Comparison of band gap and formation energy across crystals of space group R3m

This table collects the band gap and formation energy of 6 crystals of space group R3m. The values come from PBE calculations carried out in Quantum ESPRESSO. Mean atomic mass is determined by the formula and was not calculated.

\begin{tabular}{lrrr}
\hline
crystal & mean atomic mass (u) & band gap (eV) & formation energy (eV/atom) \\
\hline
CoNiSi2Bi2 & 98.63 & 0.000 & 0.197 \\
SiSn5Pb4 & 145.04 & 0.000 & 0.186 \\
Al3CoN & 30.78 & 0.000 & -0.107 \\
Al2In3As3P2 & 68.51 & 0.328 & -0.326 \\
ZnCd3HgTe5 & 124.12 & 0.186 & -0.379 \\
GaBPN & 31.38 & 0.694 & -0.427 \\
\hline
\end{tabular}

The band gap and the formation energy broadly move in opposite directions across the table. The trend does not hold for Al2In3As3P2 against ZnCd3HgTe5. Although Al2In3As3P2 has a larger band gap, 0.328 eV compared with 0.186 eV, its formation energy of -0.326 eV/atom is higher than the -0.379 eV/atom of ZnCd3HgTe5.